Density of states near the Fermi level, mean nearest-neighbour distance, surface energy and work function in a set of films with (0001) faces

The table gives calculated density of states near the Fermi level, mean nearest-neighbour distance, surface energy and work function for 7 films with (0001) faces. The calculations were done in Quantum ESPRESSO 7.5 at the PBEsol level.

```
crystal      crystal structure    film  DOS within 0.2 eV of the Fermi level (states/eV per atom)  mean nearest-neighbour distance (Å)  surface energy (J/m²)  work function (eV)
Ti3S4(0001)             P6_3/m   6.7 Å                                                       0.80                                 2.33                    1.1               4.730
V3S4(0001)              P6_3/m   6.4 Å                                                       0.76                                 2.23                    1.1               4.758
NbSi2(0001)             P6_222   8.8 Å                                                       0.76                                 2.56                    2.5               4.057
Zr3CN(0001)                R-3  10.5 Å                                                       0.73                                 2.19                    3.0               4.626
Tc(0001)                   hcp   8.8 Å                                                       0.70                                 2.57                    2.5               4.827
In(0001)              P6_3/mmc  19.0 Å                                                       0.49                                 3.26                    0.4               3.924
CdAg3(0001)           P6_3/mmc   9.5 Å                                                       0.44                                 2.88                    1.0               4.629
```

Ti3S4(0001) comes out with the highest density of states near the Fermi level in the table, 0.80 states/eV per atom, while CdAg3(0001) has the lowest, 0.44 states/eV per atom. Most of the time, the crystals whose mean nearest-neighbour distance is larger are the ones whose density of states near the Fermi level is lower. This does not hold for Ti3S4(0001) and Zr3CN(0001), though: the mean nearest-neighbour distance of Ti3S4(0001) is larger (2.33 Å compared with 2.19 Å), yet its density of states near the Fermi level is higher than that of Zr3CN(0001) (0.80 states/eV per atom compared with 0.73 states/eV per atom).